# Crystals of space group Pnma that contain arsenic compared by density, volume per atom and lattice parameter b

Using GPAW at the PBE level, we computed the density, volume per atom and lattice parameter b of 11 crystals of space group Pnma that contain arsenic. The table collects these results. As a rule, PBE gives slightly larger volumes than measurements, and therefore slightly low densities.

```
crystal  density (g/cm³)  volume per atom (Å³)  b (Å)
VAs                6.790                 15.39   3.34
PbAs2S4            4.888                 23.55   3.76
FeAs               7.966                 13.63   3.29
MnAs               7.039                 15.32   3.54
MoAs               8.635                 16.43   3.38
SnAs2S4            4.013                 23.46   3.73
CrAs               6.619                 15.92   3.58
CoPdAs             9.600                 13.85   3.69
GeAs2S4            3.601                 23.10   3.66
CuAsS              4.705                 20.06   3.84
CoAs               8.242                 13.48   3.48
```

No crystal in the table exceeds CoPdAs in density (9.600 g/cm³), and none falls below GeAs2S4 (3.601 g/cm³). Compare the volume per atom with the density: where the first is larger, the second is usually lower. Compare MoAs with MnAs. Although MoAs has the larger volume per atom of the two (16.43 Å³ against 15.32 Å³), its density of 8.635 g/cm³ is higher than the 7.039 g/cm³ of MnAs. Compared with MnAs, the crystal MoAs packs its atoms less tightly but is still denser. Its atoms are heavier on average, 85 u against 65 u. With density equal to mean atomic mass divided by volume per atom, the heavier atoms explain the difference completely. The series GeAs2S4 3.601 g/cm³, SnAs2S4 4.013 g/cm³, PbAs2S4 4.888 g/cm³ changes only one element, taken from successive rows of the same group, and the density grows every time. If we take only the 4 crystals that contain sulfur, we find a mean density of 4.302 g/cm³, compared with 7.842 g/cm³ for all others.